This table holds calculated values of the mean nearest-neighbour distance, work function and density of states near the Fermi level for 16 films that contain germanium. The calculations were done in VASP at the PBEsol level.

```
crystal            crystal structure                    film  mean nearest-neighbour distance (Å)  work function (eV)  DOS within 0.2 eV of the Fermi level (states/eV per atom)
Sc2CdAgGe2(10-10)                  –  8 Å, Cd at the surface                                2.694               4.327                                                      0.716
BaIn2SiGe(100)                  I4mm                   9.2 Å                                2.839               3.704                                                      0.500
HfTiSi3Ge(100)                    C2                   8.6 Å                                2.550               4.112                                                      0.464
ZrTiSi2Ge2(100)                   C2                   6.5 Å                                2.585               4.154                                                      0.570
ZnCoRuGe(110)                  F-43m                   4.1 Å                                2.481               4.812                                                      1.744
NiPtGe2(010)                  P2_1/m                   5.4 Å                                2.357               4.729                                                      0.530
CoNiSiGe(010)                 P2_1/m                   8.1 Å                                2.247               4.653                                                      0.577
MnCo2Ge(110)                 Heusler                   4.0 Å                                2.387               4.634                                                      1.069
NiPtSiGe(110)                   P4mm                   7.1 Å                                2.360               4.953                                                      0.365
PtIrGe2(100)                  Pmn2_1                   3.7 Å                                2.463               4.834                                                      0.710
Na6ZnGe2(010)                   C2/m                   7.8 Å                                2.772               3.095                                                      0.376
Ba2Si3Ge(010)                   Imm2                   9.4 Å                                2.661               2.870                                                      0.399
LaScGe(100)                   I4/mmm                   6.5 Å                                2.919               3.259                                                      1.575
Pd2SiGe(010)                  P2_1/m                   3.5 Å                                2.385               4.636                                                      0.534
Ge4SnC(11-20)                   P3m1                   3.9 Å                                2.227               4.508                                                      0.709
TaGe2Sb(11-20)                   R3m                   7.3 Å                                2.637               4.652                                                      0.451
```

There is a general tendency for the mean nearest-neighbour distance to be smaller in crystals whose work function is larger. Compare ZnCoRuGe(110) with Ge4SnC(11-20). Although the work function of ZnCoRuGe(110) (4.812 eV) is larger than that of Ge4SnC(11-20) (4.508 eV), the mean nearest-neighbour distance of ZnCoRuGe(110) (2.481 Å) is larger than that of Ge4SnC(11-20) (2.227 Å). LaScGe(100) has the largest mean nearest-neighbour distance of the table, 2.919 Å. At the other end is Ge4SnC(11-20), with 2.227 Å.